Films that contain silver and their density of states near the Fermi level and work function

Below are 6 films that contain silver. We calculated their density of states near the Fermi level and work function with r2SCAN, using VASP 6.6.1. We did not relax the structures with the same method. The relaxation was done before, with LDA.

| crystal | crystal structure | film | DOS within 0.2 eV of the Fermi level (states/eV per atom) | work function (eV) |
|---|---|---|---|---|
| Ag2F(11-20) | CdI2 type | 5.8 Å | 0.1 | 4.53 |
| Al2CuAg(110) | P4mm | 4.0 Å | 0.3 | 4.28 |
| Ti2Ag(001) | I4/mmm | 17.8 Å | 1.1 | 3.93 |
| HfTiAg(001) | – | 12 Å, Hf at the surface | 1.0 | 4.14 |
| MgAg2(001) | Immm | 8.8 Å | 0.3 | 4.13 |
| ZrTiAg(001) | – | 12 Å, Zr at the surface | 1.0 | 4.05 |

- The density of states near the Fermi level is highest for Ti2Ag(001) (1.1 states/eV per atom) and lowest for Ag2F(11-20) (0.1 states/eV per atom).
- Compare the density of states near the Fermi level and work function columns. Mostly, where the density of states near the Fermi level is higher, the work function is smaller.
- The trend is not strict. For HfTiAg(001) the density of states near the Fermi level is 1.0 states/eV per atom, for MgAg2(001) it is 0.3 states/eV per atom. So HfTiAg(001) has the higher density of states near the Fermi level. But the work function of HfTiAg(001) (4.14 eV) is larger than that of MgAg2(001) (4.13 eV).
- Of the crystals listed, 3 contain titanium. Their density of states near the Fermi level averages 1.0 states/eV per atom, against 0.2 states/eV per atom for the others.